Values of band gap, mean nearest-neighbour distance and formation energy in crystals of space group I4/mcm

The table covers 9 crystals of space group I4/mcm. Their band gap, mean nearest-neighbour distance and formation energy were obtained from calculations with LDA in CP2K 2026.2.

```
crystal   band gap (eV)  mean nearest-neighbour distance (Å)  formation energy (eV/atom)
Ca5Si3              0.0                               2.8788                     -0.5209
NaInSe2             1.1                               2.7568                     -0.7843
MnSi2               0.0                               2.3710                     -0.2724
LaAlO3              3.3                               2.0097                     -3.6609
AlBiO3              1.3                               2.0010                     -2.2683
Na3SeO4F            3.5                               1.9760                     -1.7074
YAlO3               3.6                               1.9400                     -3.6905
AlInO3              0.9                               1.9212                     -2.4270
ScAlO3              2.7                               1.8855                     -3.4878
```

Crystals with a higher formation energy tend to have a smaller band gap. Na3SeO4F and AlInO3 do not follow this: Na3SeO4F has the higher formation energy (-1.7074 eV/atom against -2.4270 eV/atom), but its band gap is larger (3.5 eV against 0.9 eV). Of the entries, 6 contain oxygen. Their mean formation energy is -2.8737 eV/atom, compared with -0.5259 eV/atom for the remainder. In the table, YAlO3 has the lowest formation energy, -3.6905 eV/atom, and MnSi2 the highest, -0.2724 eV/atom.